## Computed density of states near the Fermi level and distance to the site's neighbours of indium-doped crystals that contain tin

For 11 indium-doped crystals that contain tin we compute the density of states near the Fermi level and distance to the site's neighbours with PBEsol in the unnamed code. The table gives the values.

```
crystal    crystal structure                      defect  DOS within 0.4 eV of the Fermi level (states/eV per atom)  mean distance to neighbours (Å)
Sn                    I4/mmm  In-doped, cell of 32 atoms                                                      0.550                             3.49
ThCoSn                 P-62m  In-doped, cell of 27 atoms                                                      0.524                             3.07
Ir5Sn7                  I4mm  In-doped, cell of 36 atoms                                                      0.401                             2.77
Na3Sn                 I4/mmm  In-doped, cell of 32 atoms                                                      0.399                             3.43
ScAgSn                 P-62m  In-doped, cell of 27 atoms                                                      0.342                             2.85
Cu5Au3Sn8               P2/m  In-doped, cell of 32 atoms                                                      0.341                             2.77
CuAg5Sn2                  Pm  In-doped, cell of 32 atoms                                                      0.262                             2.91
NaSn2                   C2/m  In-doped, cell of 24 atoms                                                      0.212                             2.91
GeSn5                     Cm  In-doped, cell of 24 atoms                                                      0.175                             2.77
SiGe4Sn5                 R3m  In-doped, cell of 30 atoms                                                      0.116                             2.75
Ge9Sn                    R3m  In-doped, cell of 40 atoms                                                      0.090                             2.57
```

The density of states near the Fermi level spans from 0.090 states/eV per atom for In-doped Ge9Sn to 0.550 states/eV per atom for In-doped Sn. The distance to the site's neighbours and the density of states near the Fermi level tend to move together: where the distance to the site's neighbours is larger, the density of states near the Fermi level is usually higher too. A case that does not fit is the comparison of In-doped CuAg5Sn2 (distance to the site's neighbours 2.91 Å, density of states near the Fermi level 0.262 states/eV per atom) with In-doped Ir5Sn7 (distance to the site's neighbours 2.77 Å, density of states near the Fermi level 0.401 states/eV per atom), where the larger distance to the site's neighbours is accompanied by a lower density of states near the Fermi level. The distance to the site's neighbours barely separates In-doped Ir5Sn7 (2.77 Å) from In-doped SiGe4Sn5 (2.75 Å), while the density of states near the Fermi level does: 0.401 states/eV per atom against 0.116 states/eV per atom.